## Computed maximum shift of a host atom, outward shift of the neighbours and defect formation energy, point defects in crystals that contain gallium

Here we list 11 point defects in crystals that contain gallium together with their maximum shift of a host atom, outward shift of the neighbours and defect formation energy. The values are results of PET-OMAD-S calculations that we run in UPET.

\begin{tabular}{lrrrrr}
\hline
crystal & crystal structure & defect & max. shift of a host atom (Å) & mean outward shift of neighbours (Å) & defect formation energy (eV) \\
\hline
ZrAl2Ga & I4/mmm & Al-on-Zr antisite, cell of 36 atoms & 0.035 & 0.0 & 2.7 \\
Al2Ga4As3P3 & Pm & Ga-on-As antisite (site 2 of 3), cell of 24 atoms & 0.055 & 0.0 & 1.9 \\
AlGa5Sb6 & C222 & Al-on-Sb antisite (next to 1 Al and 3 Ga), cell of 24 atoms & 0.149 & -0.1 & 1.8 \\
Ga2SbAs & R3m & As-on-Ga antisite (next to 1 As and 3 Sb), cell of 28 atoms & 0.069 & 0.1 & 1.3 \\
AlGaAsN & R3m & Al vacancy, cell of 27 atoms & 0.530 & 0.5 & 1.2 \\
SrAl2Ga2 & Imm2 & Ga vacancy (5-fold site), cell of 24 atoms & 0.318 & -0.3 & 1.1 \\
Ga8SbAs6P & Pmm2 & Sb-on-As antisite (site 2 of 3), cell of 32 atoms & 0.127 & 0.1 & 0.6 \\
GaPt5P & P4/mmm & Ga-on-Pt antisite (11-fold site), cell of 28 atoms & 0.189 & 0.2 & 0.3 \\
Ga2InAu2 & P6\_3/mmc & Ga-on-In antisite, cell of 30 atoms & 0.102 & -0.1 & 0.1 \\
GaInSb2 & R3m & In-on-Ga antisite (site 1 of 2), cell of 32 atoms & 0.111 & 0.1 & 0.1 \\
Al2Ga & C2/c & Al-on-Ga antisite, cell of 36 atoms & 0.036 & 0.0 & -0.1 \\
\hline
\end{tabular}

The table places the Al vacancy in AlGaAsN at one end of the maximum shift of a host atom range, with 0.530 Å, and the Al-on-Zr antisite in ZrAl2Ga at the other, with 0.035 Å. Sorting by outward shift of the neighbours does not bring the maximum shift of a host atom values into any clear order.